## Crystals of space group Pmn2_1 compared by mean nearest-neighbour distance, effective electron mass and formation energy

This memo covers 19 crystals of space group Pmn2_1. Their mean nearest-neighbour distance, effective electron mass and formation energy come from r2SCAN calculations run in VASP 6.6.1 and are given in the table that follows.

```
crystal,mean nearest-neighbour distance (Å),electron mass (mₑ),formation energy (eV/atom)
GaAlSb2,2.6619,0.16,-0.2392
In3AsP2,2.5694,0.05,-0.3732
Al2SbAs,2.5104,0.35,-0.4172
Ag3AsSe4,2.4520,0.11,-0.1133
FeTeSe,2.4471,1.40,-0.1732
Mg3Zn3Se4S2,2.4299,0.20,-1.1937
MnCu2GeS4,2.2742,1.16,-0.6100
Ag3PS4,2.2285,0.25,-0.2787
MnCu2SiS4,2.2096,1.16,-0.7302
Cd3WN4,2.0192,0.74,-0.1294
LaSc2AlO6,1.9509,1.91,-3.5305
Cs3KP2O6F2,1.9419,0.46,-2.6364
GaAlN2,1.9072,0.25,-1.1799
CsK3P2O6F2,1.9025,0.51,-2.6168
HfWO5,1.8887,0.77,-2.8655
TiSiO4,1.8216,1.24,-3.0829
SiGeO4,1.8124,0.40,-2.3560
InHO2,1.4323,0.26,-1.5998
GaHO2,1.3798,0.31,-1.7341
```

Of the crystals listed, Ag3AsSe4 has the highest formation energy (−0.1133 eV/atom) and LaSc2AlO6 has the lowest formation energy (−3.5305 eV/atom). The table shows a positive tendency between formation energy and mean nearest-neighbour distance. A higher formation energy mostly comes with a larger mean nearest-neighbour distance. When InHO2 and LaSc2AlO6 are compared, the tendency is reversed: InHO2 has the higher formation energy, −1.5998 eV/atom against −3.5305 eV/atom, yet its mean nearest-neighbour distance is smaller, 1.4323 Å against 1.9509 Å. Cd3WN4 and Al2SbAs form a further exception. Cd3WN4 has −0.1294 eV/atom for its formation energy and Al2SbAs has −0.4172 eV/atom, so the formation energy of Cd3WN4 is higher. Even so, Cd3WN4 has a mean nearest-neighbour distance of 2.0192 Å, which is smaller than the 2.5104 Å of Al2SbAs. Mg3Zn3Se4S2 and GaAlN2 are close in formation energy, at −1.1937 eV/atom and −1.1799 eV/atom, while their mean nearest-neighbour distance differs noticeably: 2.4299 Å for Mg3Zn3Se4S2, 1.9072 Å for GaAlN2. The 8 crystals that contain oxygen have a mean formation energy of −2.5528 eV/atom. The others average −0.4944 eV/atom.